### Computed elastic constant C12, shear modulus and mean nearest-neighbour distance for a set of crystals that contain zinc

For 6 crystals that contain zinc I computed the elastic constant C12, shear modulus and mean nearest-neighbour distance with PBEsol in VASP. The table gives the results.

| crystal | structure | C12 (GPa) | shear modulus (GPa) | mean nearest-neighbour distance (Å) |
|---|---|---|---|---|
| MgZnCd2Te4 | P-4m2 | 23.5 | 15.2 | 2.74 |
| Zn3HgSe4 | P3m1 | 45.5 | 22.9 | 2.47 |
| Sc2ZnPd | Heusler | 83.6 | 41.4 | 2.85 |
| MnZn | CsCl type | 129.8 | 46.3 | 2.55 |
| ZnNi2Si | Heusler | 185.4 | 50.1 | 2.44 |
| HfZnN2 | I4_1/amd | 205.2 | 99.6 | 2.18 |

Ranking the crystals by elastic constant C12 gives the same sequence as ranking them by shear modulus. At the top of the range in shear modulus is HfZnN2 with 99.6 GPa, at the bottom MgZnCd2Te4 with 15.2 GPa.